Calculated mean nearest-neighbour distance and surface energy of films that contain tellurium

This memo reports the mean nearest-neighbour distance and surface energy of 12 films that contain tellurium. All values were calculated with SevenNet-l3i5 using SevenNet.

```
crystal	crystal structure	film	mean nearest-neighbour distance (Å)	surface energy (J/m²)
TeO3(100)	Pnma	13.2 Å	1.9164	0.94
Ni3Te2(010)	P2_1/m	3.7 Å	2.4024	0.57
Mg2Zn3TeSe4(11-20)	R3m	8.2 Å	2.4938	0.30
Ge2TeS(010)	Cm	10.1 Å	2.5165	0.27
La2TeO2(101)	I4/mmm	11.8 Å	2.5388	0.65
RuSbTe(001)	P2_1/c	9.1 Å	2.5750	0.69
ZnTe(110)	zinc blende	17.5 Å	2.6488	0.22
MgHgTeSe(11-20)	R3m	8.9 Å	2.6662	0.19
Mg2Cd3Te4Se(010)	Cm	6.9 Å	2.7283	0.26
MgTe(10-10)	NiAs type	14.5 Å	2.9492	0.29
Pb3TeSe2(100)	Immm	9.6 Å	3.0302	0.19
TlSbTe2(11-20)	R-3m	11.2 Å	3.0646	0.26
```

Separating the 4 crystals that contain selenium from the rest gives mean surface energies of 0.23 J/m² and 0.49 J/m², respectively. In general, crystals with a higher surface energy have a smaller mean nearest-neighbour distance, although the relation is not strict. This does not hold for RuSbTe(001) and Mg2Zn3TeSe4(11-20). The surface energy is 0.69 J/m² for RuSbTe(001) and 0.30 J/m² for Mg2Zn3TeSe4(11-20), whereas the mean nearest-neighbour distance is 2.5750 Å for RuSbTe(001) and 2.4938 Å for Mg2Zn3TeSe4(11-20), so that the mean nearest-neighbour distance of RuSbTe(001) is larger.